## Results for films that contain barium: work function and density of states near the Fermi level

Below are calculated values of the work function and density of states near the Fermi level for 6 films that contain barium. The method is LDA, and the program is PySCF 2.15.1. The structures used here come from an earlier relaxation with PBEsol.

| crystal | crystal structure | film | work function (eV) | DOS within 0.2 eV of the Fermi level (states/eV per atom) |
|---|---|---|---|---|
| BaSi2(11-20) | P-3m1 | 10.1 Å | 3.392 | 0.3 |
| BaRu2As2(101) | – | 8 Å, As at the surface | 4.416 | 1.0 |
| BaRu2AsP(101) | – | 8 Å, P at the surface | 4.231 | 0.8 |
| BaRu2SbAs(101) | – | 8 Å, Sb at the surface | 4.599 | 1.0 |
| Ba2N(11-20) | R-3m | 5.9 Å | 2.037 | 0.6 |
| BaRu2BiAs(101) | – | 8 Å, Bi at the surface | 4.503 | 1.0 |

The work function ranges from 2.037 eV for Ba2N(11-20) to 4.599 eV for BaRu2SbAs(101). Crystals with a larger work function mostly have a higher density of states near the Fermi level as well. There are exceptions. Compare BaSi2(11-20) with Ba2N(11-20). The work function is larger for BaSi2(11-20) (3.392 eV) than for Ba2N(11-20) (2.037 eV). Still, the density of states near the Fermi level of BaSi2(11-20) is lower, at 0.3 states/eV per atom against 0.6 states/eV per atom.